### Computed Debye temperature, minimum direct gap, elastic constant C12 and longitudinal speed of sound of crystals of space group P-43m

Calculations with PBE, run in CP2K, gave the Debye temperature, minimum direct gap, elastic constant C12 and longitudinal speed of sound of 6 crystals of space group P-43m, which are listed in the table.

```json
[
  {"crystal": "SrLi3InTe4", "elastic Debye temperature (K)": 145, "minimum direct gap (eV)": 0.8, "C12 (GPa)": 21.5, "longitudinal speed of sound (km/s)": 3.1},
  {"crystal": "SrLi3GaTe4", "elastic Debye temperature (K)": 162, "minimum direct gap (eV)": 0.5, "C12 (GPa)": 21.8, "longitudinal speed of sound (km/s)": 3.3},
  {"crystal": "SrLi3AlTe4", "elastic Debye temperature (K)": 168, "minimum direct gap (eV)": 1.2, "C12 (GPa)": 23.3, "longitudinal speed of sound (km/s)": 3.4},
  {"crystal": "TiSi3Ge4", "elastic Debye temperature (K)": 292, "minimum direct gap (eV)": 0.6, "C12 (GPa)": 53.5, "longitudinal speed of sound (km/s)": 5.1},
  {"crystal": "SiSn3C4", "elastic Debye temperature (K)": 552, "minimum direct gap (eV)": 1.9, "C12 (GPa)": 89.2, "longitudinal speed of sound (km/s)": 6.7},
  {"crystal": "SnC7", "elastic Debye temperature (K)": 1053, "minimum direct gap (eV)": 1.6, "C12 (GPa)": 135.2, "longitudinal speed of sound (km/s)": 10.3}
]
```

The order of the crystals by longitudinal speed of sound matched their order by Debye temperature exactly. A mean longitudinal speed of sound of 3.3 km/s was found for the 3 crystals that contain tellurium, and one of 7.4 km/s for all others.